Calculated values of band gaps follow for 7 crystals of space group P2_1/c. Method: PBEsol+D3(BJ). Program: GPAW 26.7.0. Relaxation of the structures was done first, with PBE+D3(BJ). Unlike the other columns, mean atomic mass follows from the formula alone.

```
crystal	band gap (eV)	mean atomic mass (u)
AlH3O3	5.48	11.1
SiS2	2.79	30.7
As2O3	3.66	39.6
SbAsO3	3.15	48.9
As2S3	1.45	49.2
Sb2O3	2.49	58.3
SiSe2	1.92	62.0
```

A larger band gap tends to go with a lower mean atomic mass, though not in every case. Not every pair follows the tendency. As2O3 has a larger band gap than SiS2 (3.66 eV and 2.79 eV), but its mean atomic mass is higher (39.6 u and 30.7 u). At the top of the range in band gap stands AlH3O3, with 5.48 eV. At the bottom stands As2S3, with 1.45 eV. Mean band gap: 3.70 eV for the 4 crystals that contain oxygen, 2.05 eV for the rest.

As a rule, PBEsol+D3(BJ) underestimates band gaps relative to measurement.